Table of density of states near the Fermi level and work function for films that contain copper

For 9 films that contain copper we calculated the density of states near the Fermi level and work function with PBEsol, using VASP, and the results are collected in the following table.

\begin{tabular}{lrrrr}
\hline
crystal & crystal structure & film & DOS within 0.2 eV of the Fermi level (states/eV per atom) & work function (eV) \\
\hline
NaCu4S4(11-20) & P-3m1 & 3.8 Å & 0.3 & 4.237 \\
Sr2CoCu2S2O2(100) & I4/mmm & 5.7 Å & 0.3 & 3.601 \\
MgAl2Cu(001) & – & 14 Å, Al at the surface & 0.4 & 4.286 \\
GaCu6Sn(0001) & – & 8 Å, Ga at the surface & 0.4 & 4.792 \\
Al2CuRh(010) & C2/m & 8.6 Å & 0.5 & 4.320 \\
In4Cu(110) & Ccce & 5.4 Å & 0.5 & 4.176 \\
NiCuSe2S2(110) & P2/m & 8.7 Å & 0.6 & 4.967 \\
CoCu3Ag(010) & Imm2 & 5.4 Å & 0.9 & 4.623 \\
NiCu2Pt(110) & Pmm2 & 6.3 Å & 1.3 & 5.315 \\
\hline
\end{tabular}

The work function and the density of states near the Fermi level mostly rise together here. Not every pair fits. MgAl2Cu(001) has a work function of 4.286 eV and In4Cu(110) one of 4.176 eV, so the work function of MgAl2Cu(001) is larger, but the density of states near the Fermi level of MgAl2Cu(001) is lower: 0.4 states/eV per atom, compared with 0.5 states/eV per atom for In4Cu(110). Likewise, GaCu6Sn(0001) has a larger work function than Al2CuRh(010) (4.792 eV and 4.320 eV, respectively), while its density of states near the Fermi level is lower (0.4 states/eV per atom against 0.5 states/eV per atom).